## Crystals that contain phosphorus: shear modulus, formation energy, Debye temperature and bulk modulus

The following table gives calculated values of shear modulus, formation energy, Debye temperature and bulk modulus for 10 crystals that contain phosphorus. All values were obtained with PBEsol in VASP 6.6.1.

| crystal | shear modulus (GPa) | formation energy (eV/atom) | elastic Debye temperature (K) | bulk modulus (GPa) |
|---|---|---|---|---|
| Ba2PI (R-3m) | 15.28 | −1.5384 | 177.9 | 28.65 |
| Al3Ga2AsP4 (Cm) | 46.93 | −0.4724 | 450.6 | 82.89 |
| Al4As3P (Amm2) | 40.97 | −0.4647 | 409.5 | 75.76 |
| Al4As2PN (R3m) | 30.92 | −0.4415 | 382.9 | 87.45 |
| Al4PN3 (Pm) | 81.34 | −1.0555 | 743.2 | 153.54 |
| Cd2SnPbP4 (I-4) | 27.31 | 0.0193 | 252.6 | 60.62 |
| Al4AsP3 (Amm2) | 44.22 | −0.5352 | 484.1 | 83.07 |
| ZrPN3 (Amm2) | 56.74 | −0.9414 | 533.1 | 170.02 |
| Na2CuPS4 (I-4) | 9.78 | −0.6977 | 232.6 | 36.00 |
| Al3BP4 (P-43m) | 57.85 | −0.3811 | 608.9 | 100.25 |

The shear modulus and the formation energy show no discernible correlation here. At the extremes of the table are Cd2SnPbP4, whose formation energy of 0.0193 eV/atom is the highest formation energy listed, and Ba2PI, whose formation energy of −1.5384 eV/atom is the lowest formation energy.